**Comparing mean nearest-neighbour distance, density and formation energy across crystals that contain cadmium**

Below are 17 crystals that contain cadmium. Their mean nearest-neighbour distance, density and formation energy come from calculations with PBEsol, run in VASP.

| crystal | mean nearest-neighbour distance (Å) | density (g/cm³) | formation energy (eV/atom) |
|---|---|---|---|
| MgZn4Cd3O8 (R-3m) | 2.1793 | 7.1 | -1.39 |
| Ba2CdB6O12 (R-3) | 1.5347 | 4.2 | -2.56 |
| Zn3Cd3Se2S4 (P3m1) | 2.4191 | 4.9 | -0.65 |
| Mg3Cd2Se2S3 (R3m) | 2.5000 | 3.7 | -1.02 |
| CdCu3S4 (P3m1) | 2.2597 | 4.8 | -0.25 |
| Cd3Hg3SeS5 (P3m1) | 2.5459 | 6.3 | -0.38 |
| Mg2Zn3CdS6 (P3m1) | 2.3662 | 3.6 | -0.96 |
| Cd2Pd (I4/mcm) | 2.7591 | 9.5 | -0.25 |
| Cd3TeS2 (C2/m) | 2.6915 | 6.6 | -0.41 |
| CdHg4Te5 (I-4m2) | 2.8194 | 7.5 | -0.19 |
| Be3Cd3SeS5 (Cm) | 2.2127 | 4.2 | -0.71 |
| MgCd (P4/mmm) | 3.0122 | 5.5 | -0.11 |
| CaZnCd2O4 (P3m1) | 2.1100 | 5.3 | -1.57 |
| SrHfZnCd3Sb4 (Pm) | 2.8737 | 7.5 | -0.22 |
| Cd4CuRh (I422) | 2.7116 | 9.2 | -0.06 |
| Mg2CdO3 (P3m1) | 2.0170 | 4.4 | -2.09 |
| Cd4GeS6 (Cc) | 2.3815 | 4.7 | -0.54 |

Of all the crystals here, MgCd has the largest mean nearest-neighbour distance, with 3.0122 Å. The smallest mean nearest-neighbour distance is found for Ba2CdB6O12, with 1.5347 Å. Compare the columns for formation energy and mean nearest-neighbour distance. Where the formation energy is higher, the mean nearest-neighbour distance is mostly larger too. The tendency does not hold everywhere. Take CdCu3S4 and Mg3Cd2Se2S3. The formation energy of CdCu3S4 is -0.25 eV/atom and that of Mg3Cd2Se2S3 is -1.02 eV/atom, so CdCu3S4 has the higher formation energy. Even so, the mean nearest-neighbour distance of CdCu3S4 is smaller than that of Mg3Cd2Se2S3, 2.2597 Å compared with 2.5000 Å.